# Minimum direct gaps of crystals that contain germanium

We calculated minimum direct gaps for 8 crystals that contain germanium with rSCAN, running VASP 6.6.1. The values follow. The structures used here had been relaxed with PBE. Mean atomic mass needs no calculation and is derived from the formula.

```
crystal,structure,mean atomic mass (u),minimum direct gap (eV)
SiGe3,P3m1,61,0.4
Ge2Bi2Te5,Cm,133,0.4
Si3Ge,Imm2,39,0.6
SiGe,P3m1,50,0.9
Si5Ge,P3m1,36,1.0
MgGeO2,Cmc2_1,32,2.8
SiGeO4,P6_3,27,5.0
SiGeO4,C2,27,5.0
```

Split by whether they contain oxygen, the crystals give mean minimum direct gaps of 4.3 eV for the 3 that do and 0.7 eV for the others. Crystals with a larger minimum direct gap mostly have a lower mean atomic mass. SiGe and Si3Ge go against this tendency. The minimum direct gap of SiGe is 0.9 eV and that of Si3Ge is 0.6 eV, but the mean atomic mass of SiGe, 50 u, is higher than that of Si3Ge, 39 u.